**On the formation energy, lattice parameter b and lattice parameter a of crystals of space group P1 that contain sulfur**

The following table holds calculated formation energy, lattice parameter b and lattice parameter a for 9 crystals of space group P1 that contain sulfur. The calculations used r2SCAN+D3(BJ) and were run in the unnamed code.

```
crystal     formation energy (eV/atom)  b (Å)  a (Å)
GaAg2BSe3S                       -0.38   5.89   5.70
GaAg2BSeS3                       -0.49   5.75   5.56
AlInSO2                          -1.97   5.47   5.19
AsTeS2                           -0.10   5.95   4.72
GeSn3Se2S6                       -0.46   6.46   6.37
Ti3Te4S2                         -0.95   6.22   6.21
Zr4Se3S5                         -1.70   6.43   6.21
Zr4Se5S3                         -1.61   6.45   6.25
Ge3SnSe2S6                       -0.44   6.23   6.14
```

A larger lattice parameter a is, for the most part, accompanied by a larger lattice parameter b. The tendency does not hold for GaAg2BSeS3 and AsTeS2. Although GaAg2BSeS3 has a larger lattice parameter a (5.56 Å, compared with 4.72 Å), its lattice parameter b is smaller: 5.75 Å against 5.95 Å.

Calculations of this kind do not show whether all of these crystals can be made, and some of them exist only on paper.